Calculated volumes per atom for crystals of space group Fd-3m

We calculate the volumes per atom of 9 crystals of space group Fd-3m with PBE, running GPAW, and collect the results in this table. We derive the mean atomic mass from the chemical formula, not from the calculations.

```
crystal  mean atomic mass (u)  volume per atom (Å³)
CsW2Se6                 108.3                  32.5
SnSe2                    92.2                  28.0
CsW2S6                   77.0                  27.9
Ag2BrCl                  82.8                  23.5
KRu2S6                   48.2                  23.1
CsW2O6                   66.3                  15.7
Y2Hf2O7                  58.8                  13.2
FeO2                     29.3                  10.7
TiVC2                    30.7                   9.6
```

TiVC2 shows the smallest volume per atom (9.6 Å³), while CsW2Se6 shows the largest (32.5 Å³). The mean atomic mass and the volume per atom tend to rise together: a higher mean atomic mass usually comes with a larger volume per atom. Ag2BrCl breaks the pattern relative to CsW2S6. Its mean atomic mass is higher (82.8 u against 77.0 u), while its volume per atom is smaller (23.5 Å³ against 27.9 Å³). The volume per atom climbs at each step of the series CsW2O6 15.7 Å³, CsW2S6 27.9 Å³, CsW2Se6 32.5 Å³, in which one element descends its group. For the 3 crystals that contain oxygen, the volume per atom averages 13.2 Å³, compared with 24.1 Å³ for the rest.